Using GPAW 26.7.0 at the PBEsol level, I obtained the ionisation energy, electron affinity, surface energy and minimum direct gap for 13 films that contain sodium, as tabulated below.

| crystal | crystal structure | film | ionisation energy (eV) | electron affinity (eV) | surface energy (J/m²) | minimum direct gap (eV) |
|---|---|---|---|---|---|---|
| NaSc2AgO4(010) | C2/m | 6.4 Å | 4.8 | 2.034 | 1.212 | 2.8 |
| NaLiAl2Se4(010) | C222_1 | 9.6 Å | 4.6 | 3.480 | 0.933 | 1.2 |
| NaZnF3(001) | Pnma | 5.4 Å | 7.1 | 3.240 | 0.467 | 3.9 |
| Na2Zn2S3(010) | P2_1/c | 10.6 Å | 5.0 | 2.660 | 0.435 | 2.3 |
| Na2MgCl4(100) | Pbam | 17.2 Å | 6.7 | 2.754 | 0.338 | 4.0 |
| Na2SO4(001) | Fddd | 9.3 Å | 7.0 | 2.099 | 0.320 | 4.9 |
| Na3AsS4(001) | I-43m | 17.5 Å | 5.9 | 4.382 | 0.296 | 1.5 |
| Na2Li2TeSe(11-20) | R3m | 11.8 Å | 4.6 | 2.363 | 0.278 | 2.2 |
| Na3SbSe4(001) | I-43m | 11.1 Å | 5.7 | 4.495 | 0.248 | 1.2 |
| Na2CdSnTe4(100) | I-42m | 12.3 Å | 5.5 | 4.709 | 0.188 | 0.8 |
| NaTlF2(11-20) | R-3m | 3.5 Å | 6.0 | 1.831 | 0.161 | 4.1 |
| NaBr(001) | rock salt | 14.8 Å | 6.4 | 2.171 | 0.144 | 4.2 |
| NaAsF6(001) | Fm-3m | 8.1 Å | 9.8 | 4.556 | 0.078 | 5.3 |

Among the crystals, 3 contain fluorine. Their mean ionisation energy is 7.6 eV, compared with 5.6 eV for the others. As a rule, though not without exceptions, the crystals with a larger minimum direct gap are also those whose ionisation energy is higher. Compare Na2Li2TeSe(11-20) and Na2CdSnTe4(100). The minimum direct gap of Na2Li2TeSe(11-20) is larger (2.2 eV against 0.8 eV), but its ionisation energy is lower (4.6 eV against 5.5 eV), contrary to the tendency. Likewise, the minimum direct gap of NaSc2AgO4(010) (2.8 eV) is larger than that of Na3AsS4(001) (1.5 eV), while the ionisation energy of NaSc2AgO4(010) (4.8 eV) is lower than that of Na3AsS4(001) (5.9 eV).